Below are the surface energy and work function for 11 films that contain nickel. I obtained every value from PBE calculations run in VASP.

```
crystal         crystal structure    film  surface energy (J/m²)  work function (eV)
FeNi(101)                  P4/mmm  10.3 Å                  2.140               4.853
GaNi2As(010)               Pmn2_1  10.9 Å                  1.622               4.207
VNi2(100)                    Immm   6.3 Å                  2.569               4.386
ZrNi(110)                    Cmcm   9.4 Å                  1.914               2.955
NiPt(100)                    C2/m   8.7 Å                  1.644               5.410
NiRu(10-10)                  R-3m   6.0 Å                  2.490               4.778
NiMoP2(10-10)            P6_3/mmc   8.7 Å                  1.625               4.935
Al3NiPt(11-20)               P3m1   6.2 Å                  1.494               4.666
NiCu2(010)                   Immm   9.0 Å                  1.742               4.745
NiHI(11-20)              P6_3/mmc   4.4 Å                  0.093               5.121
Al2CoNi(110)                 Pmm2   6.5 Å                  1.336               4.546
```

Knowing the work function of a crystal here tells me little about its surface energy.